The following table reports calculated band gaps for 15 crystals of space group I-42m. The calculations were made with PBEsol, and GPAW 26.7.0 was used throughout. The column of mean atomic mass is derived from the chemical formulae rather than from the calculations. The present calculations say nothing about whether each of these crystals can be made, and a number of them remain hypothetical.

| crystal | mean atomic mass (u) | band gap (eV) |
|---|---|---|
| Mg2SiSnN4 | 31.4 | 1.3 |
| SrCaNb2O6 | 41.0 | 0.0 |
| MgGa2SiAs4 | 61.4 | 0.7 |
| Cu2ZnSnSe4 | 78.4 | 0.0 |
| SiGe5Sn2 | 78.6 | 0.0 |
| MnAg2GeSe4 | 82.4 | 0.0 |
| CdAg2SiSe4 | 84.0 | 0.3 |
| MgAg2SiTe4 | 97.3 | 0.5 |
| AlCd2CuTe4 | 103.2 | 0.8 |
| MgZn2HgTe4 | 108.3 | 1.0 |
| AlCd2AgTe4 | 108.8 | 0.9 |
| NaAg2BiTe4 | 119.8 | 0.0 |
| AlCd2AuTe4 | 119.9 | 0.4 |
| MnTl2GeTe4 | 130.8 | 0.0 |
| Tl2FeGeTe4 | 131.0 | 0.0 |

The series AlCd2CuTe4 0.8 eV, AlCd2AgTe4 0.9 eV, AlCd2AuTe4 0.4 eV differs in one element only, taken successively down a group, but the band gap does not change monotonically. No clear relation between the band gap and the mean atomic mass can be discerned in this table. Averaged over the 4 crystals that contain magnesium, the band gap amounts to 0.9 eV. For the others, the average is 0.2 eV.